Using VASP at the PBE level, we obtain the volume per atom and density for 14 crystals that contain antimony. The table below summarizes them. Unlike the other columns, the mean atomic mass requires no calculation, since the formula determines it.

| crystal | structure | volume per atom (Å³) | mean atomic mass (u) | density (g/cm³) |
|---|---|---|---|---|
| KNd2Sb3 | R-3m | 66.60 | 115.48 | 2.9 |
| Eu2MgSb2 | P4/mmm | 53.82 | 114.35 | 3.5 |
| GeSb2Te4 | I-42m | 41.93 | 118.08 | 4.7 |
| In4SbAs3 | Amm2 | 31.32 | 100.73 | 5.3 |
| AlGa3Sb4 | C2 | 30.13 | 90.40 | 5.0 |
| MgSb | rock salt | 26.35 | 73.03 | 4.6 |
| CaSi2Sb2 | P-3m1 | 25.62 | 67.95 | 4.4 |
| BeSiSb2 | P-4m2 | 25.37 | 70.15 | 4.6 |
| AlIn2Sb2As | P-3m1 | 25.21 | 95.84 | 6.3 |
| Ga2SbP | P-4m2 | 25.15 | 73.05 | 4.8 |
| AlSbSe4 | F-43m | 23.05 | 77.44 | 5.6 |
| Sb3O | P6_3/mmc | 22.62 | 95.32 | 7.0 |
| Be2SbP3 | P4/mmm | 21.05 | 38.78 | 3.1 |
| Al3B2Sb | P6/mmm | 16.26 | 37.39 | 3.8 |

The density does not follow the volume per atom in any evident way here. A simple relation connects density with composition and structure. The mean atomic mass in u, divided by the volume per atom in Å³, gives the density once the result is multiplied by 1.6605 to convert it to g/cm³.

With PBE, calculated volumes tend to come out slightly too large, and the densities correspondingly slightly too low.